For 6 crystals that contain manganese, the table gives the net spin moments per atom. The calculations used revPBE as implemented in PySCF 2.15.1. We took the structures from earlier relaxations with PBE. Mean atomic masses are taken from the formulas, not from the calculations.

| crystal | structure | net moment per atom (μB) | mean atomic mass (u) |
|---|---|---|---|
| Ti2MnOs | Heusler | 0.000 | 85.23 |
| TiMn2B6 | R-3m | 0.504 | 24.73 |
| MnB2 | P6/mmm | 0.647 | 25.52 |
| CaMnSi | P4/nmm | 0.719 | 41.03 |
| Mn6GeSnC2 | P4/mmm | 0.732 | 54.50 |
| Mn6GePbC2 | P4/mmm | 0.881 | 63.35 |

At 0.881 μB, the net spin moment per atom of Mn6GePbC2 is the largest in the set. The net spin moment per atom of Ti2MnOs is the smallest, at 0.000 μB. Across the table, the mean atomic mass does not predict the net spin moment per atom in any clear way.